For 9 crystals of space group P4/nmm that contain nitrogen, I calculated the lattice parameter a and density with PBE, using VASP 6.6.1. The values are collected below. Unlike the other columns, the mean atomic mass is taken from the formula rather than from any calculation.

```
crystal,a (Å),density (g/cm³),mean atomic mass (u)
SrTiN2,3.898,4.61,40.9
BaZnNF,3.825,5.94,58.9
SrSiN2,3.673,4.61,35.9
LaVBN,3.673,6.25,53.7
ScInN2,3.264,6.33,46.9
Hf2CN,3.243,13.11,95.7
HfGeN2,3.064,8.57,69.8
NbRuN,3.006,8.94,69.3
NbCr2WN2,2.998,10.29,68.1
```

The lattice parameter a and the density broadly move in opposite directions. Crystals with a larger lattice parameter a mostly have a lower density. Compare Hf2CN with NbRuN. The lattice parameter a is 3.243 Å for Hf2CN and 3.006 Å for NbRuN, so it is larger for Hf2CN, yet the density of Hf2CN, 13.11 g/cm³, is higher than the 8.94 g/cm³ of NbRuN.